**A table of crystals of space group P4/nmm that contain carbon: lattice parameter c and volume per atom**

What follows is a set of 7 crystals of space group P4/nmm that contain carbon, with the lattice parameter c and volume per atom of each worked out by calculation with r2SCAN in VASP 6.6.1.

\begin{tabular}{lrr}
\hline
crystal & c (Å) & volume per atom (Å³) \\
\hline
NbAlC & 7.8426 & 13.1 \\
NbVC & 7.3041 & 12.2 \\
NbMoC & 7.6565 & 13.0 \\
NbCrC & 7.1315 & 11.5 \\
NbSiC & 6.7237 & 11.9 \\
NbWC & 7.6235 & 13.1 \\
Nb2CN & 8.9357 & 11.0 \\
\hline
\end{tabular}

Of all the crystals here, Nb2CN has the largest lattice parameter c, at 8.9357 Å, and NbSiC the smallest lattice parameter c, at 6.7237 Å. As far as this table goes, the volume per atom and the lattice parameter c seem to be unrelated. Down the group, in NbCrC 7.1315 Å, NbMoC 7.6565 Å, NbWC 7.6235 Å, the lattice parameter c rises and falls rather than following a steady course.